For this exercise we take 11 crystals that contain tellurium and tabulate their bulk modulus, density and shear modulus, values that were calculated with SevenNet-l3i5 using SevenNet.

```
crystal         structure  bulk modulus (GPa)  density (g/cm³)  shear modulus (GPa)
Cr5Te5S3               Cm                  37             5.58                 22.2
ZnCd2Hg3Te3Se3         Cm                  38             6.47                 11.9
PbTe            rock salt                  39             7.85                 21.4
Mg7Te2Se2S3          Imm2                  43             2.98                 17.4
Mn3ZnCd2Te6          P312                  46             6.50                  7.0
Re3MoTe4S4            R3m                  48             7.99                 15.3
Co3Ni3Sn4Te3S          Cm                  53             7.78                 23.5
Zn4Te2SeS              Cm                  53             5.10                 20.2
Cu2Pt2Te3S         I4/mmm                 107             9.71                 29.5
Zr2TeN               Pmm2                 126             7.20                 29.4
SiTeO4               Cmmm                 234             5.55                 93.0
```

Sorting the crystals by bulk modulus leaves the density scattered, so within this table the two are not clearly related. For the 3 crystals that contain selenium, the density averages 4.85 g/cm³, whereas the remaining crystals have a mean of 7.27 g/cm³. The density ranges from 2.98 g/cm³ for Mg7Te2Se2S3 up to 9.71 g/cm³ for Cu2Pt2Te3S.